**C-axis thermal expansion coefficient at 300 K, entropy at 298 K, c-axis product of resistivity and mean free path and basal-plane Drude plasma energy of crystals of space group I4/mmm**

For 7 crystals of space group I4/mmm, the c-axis thermal expansion coefficient at 300 K, entropy at 298 K, c-axis product of resistivity and mean free path and basal-plane Drude plasma energy were calculated with PBEsol in VASP and are given in the table.

| crystal | c-axis thermal expansion coefficient at 300 K (×10⁻⁶/K) | entropy at 298 K (J/(K·mol of atoms)) | c-axis product of resistivity and mean free path (×10⁻¹⁶ Ω m²) | basal-plane Drude plasma energy (eV) |
|---|---|---|---|---|
| Al3Ag | 19.31 | 34.54 | 7.20 | 10.28 |
| TaAs2 | 11.27 | 35.05 | 7.59 | 8.34 |
| LaC2 | 2.39 | 23.78 | 9.59 | 5.41 |
| VSi2 | 8.64 | 19.26 | 13.32 | 5.05 |
| TaNi2 | 8.96 | 32.85 | 14.91 | 4.39 |
| YAg2 | 12.07 | 42.89 | 17.74 | 4.77 |
| TaAl3 | 9.55 | 24.03 | 40.47 | 1.93 |

The highest entropy at 298 K in the table belongs to YAg2, at 42.89 J/(K·mol of atoms), and the lowest to VSi2, at 19.26 J/(K·mol of atoms). The entropy at 298 K and the c-axis thermal expansion coefficient at 300 K tend to rise together across the table.

The tendency does not hold for TaAs2 and Al3Ag. Although TaAs2 has a higher entropy at 298 K, 35.05 J/(K·mol of atoms) against 34.54 J/(K·mol of atoms), its c-axis thermal expansion coefficient at 300 K of 11.27 ×10⁻⁶/K is smaller than the 19.31 ×10⁻⁶/K of Al3Ag. With an entropy at 298 K of 34.54 J/(K·mol of atoms), Al3Ag is close to TaAs2 at 35.05 J/(K·mol of atoms). The c-axis thermal expansion coefficient at 300 K of Al3Ag, 19.31 ×10⁻⁶/K, differs clearly from the 11.27 ×10⁻⁶/K of TaAs2.